Below you find the effective hole mass and lattice parameter a of 6 crystals of space group P1 that contain sulfur. None of these values were measured. They were calculated with PBEsol in SIESTA.

| crystal | hole mass (mₑ) | a (Å) |
|---|---|---|
| MgCd2HgS4 | 0.43 | 7.829 |
| Li2SnS2O | 1.16 | 5.881 |
| In2CdSe3S | 0.24 | 5.742 |
| In2CdSeS3 | 0.32 | 5.630 |
| ZrZnCu2Se3S | 0.62 | 5.540 |
| ZnCu2SiSe3S | 0.37 | 5.487 |

Let us start with the lattice parameter a. MgCd2HgS4 has the largest lattice parameter a in the table, at 7.829 Å. ZnCu2SiSe3S has the smallest, at 5.487 Å. Sorting the crystals by effective hole mass does not sort them by lattice parameter a. No clear link between the two appears here. Some crystals contain cadmium. There are 3 of them. On average, their lattice parameter a is 6.400 Å. For the others, the average is 5.636 Å.